# Calculated mean nearest-neighbour distance and surface energy of films with (001) faces that contain selenium

Below are calculated values of mean nearest-neighbour distance and surface energy for 10 films with (001) faces that contain selenium. The calculations used PBE in VASP 6.6.1.

| crystal | crystal structure | film | mean nearest-neighbour distance (Å) | surface energy (J/m²) |
|---|---|---|---|---|
| KNaSe(001) | Pnma | 8.8 Å | 2.970 | 0.295 |
| Pb3Se2S(001) | Immm | 19.6 Å | 2.964 | 0.349 |
| CaSe(001) | rock salt | 5.9 Å | 2.927 | 0.352 |
| SnSe(001) | rock salt | 9.0 Å | 2.925 | 0.213 |
| NaBiSe2(001) | Fd-3m | 12.1 Å | 2.867 | 0.214 |
| KSbSe2(001) | P2/c | 12.5 Å | 2.762 | 0.113 |
| SnSe2(001) | Fd-3m | 8.3 Å | 2.684 | 0.211 |
| BaAg2SnSe4(001) | I222 | 12.9 Å | 2.667 | 0.200 |
| Ag2Se(001) | P2_12_12_1 | 7.7 Å | 2.564 | 0.157 |
| CdSe2(001) | Pa-3 | 6.7 Å | 2.519 | 0.128 |

The surface energy is highest for CaSe(001), with 0.352 J/m². It is lowest for KSbSe2(001), with 0.113 J/m². Crystals with a higher surface energy mostly have a larger mean nearest-neighbour distance as well. The tendency has exceptions. CaSe(001) and KNaSe(001) do not fit the tendency. The surface energy is 0.352 J/m² for CaSe(001) and 0.295 J/m² for KNaSe(001). The mean nearest-neighbour distance is 2.927 Å for CaSe(001) and 2.970 Å for KNaSe(001), so the mean nearest-neighbour distance of CaSe(001) is smaller.